# Table of longitudinal speed of sound, formation energy and elastic constant C44 for crystals that contain sulfur

MACE 0.3.16 was used to calculate the longitudinal speed of sound, formation energy and elastic constant C44 of 10 crystals that contain sulfur with MACE-MPA-0, and the results were entered in the table.

| crystal | structure | longitudinal speed of sound (km/s) | formation energy (eV/atom) | C44 (GPa) |
|---|---|---|---|---|
| B2CS | I-42d | 11.1 | −0.11 | 162.6 |
| Li2BiSbS4 | P4/mmm | 4.7 | −0.65 | 25.5 |
| Cr3FeS8 | R-3 | 6.5 | −0.46 | 80.2 |
| HfWS4 | I-4 | 2.4 | −0.68 | 7.9 |
| Zn2HgSeS2 | P3m1 | 3.8 | −0.53 | 17.2 |
| Cd3SeS2 | P-3m1 | 4.1 | −0.50 | 30.0 |
| Zn2TeS | R3m | 4.0 | −0.59 | 18.4 |
| GaInS3 | P6_3/mmc | 5.2 | −0.51 | 33.1 |
| ScBS3 | R-3c | 6.6 | −1.07 | 29.1 |
| Ba2Ca2BiSbS | I4mm | 3.5 | −1.34 | 12.8 |

The formation energy ranged from −1.34 eV/atom for Ba2Ca2BiSbS to −0.11 eV/atom for B2CS. The crystals with the higher formation energy generally also had the higher elastic constant C44. An exception was Zn2HgSeS2: its formation energy of −0.53 eV/atom was higher than the −1.07 eV/atom of ScBS3, yet its elastic constant C44, 17.2 GPa, was lower than that of ScBS3, 29.1 GPa. Some of these crystals exist only on paper, and calculations of this kind did not show whether all of them can be made.